## Table of band gap and effective electron mass for crystals that contain sulfur

Calculations with TPSS in VASP provide the band gap and effective electron mass of 7 crystals that contain sulfur, which are given in the table below. The geometries entering these calculations come from an earlier relaxation with r2SCAN+D3(BJ).

| crystal | structure | band gap (eV) | electron mass (mₑ) |
|---|---|---|---|
| WMo3S12 | P4 | 0.933 | 0.371 |
| HfSnSe3S | P3m1 | 0.368 | 0.383 |
| W3MoS12 | P4 | 0.876 | 0.383 |
| HfSn3S8 | C2/m | 0.683 | 0.469 |
| In3TeSeS | Cm | 0.677 | 0.140 |
| In4Se3S | Cm | 0.674 | 0.115 |
| WMoS6 | P4cc | 0.941 | 0.378 |

Knowing the effective electron mass of a crystal in this table does not allow a reliable estimate of its band gap.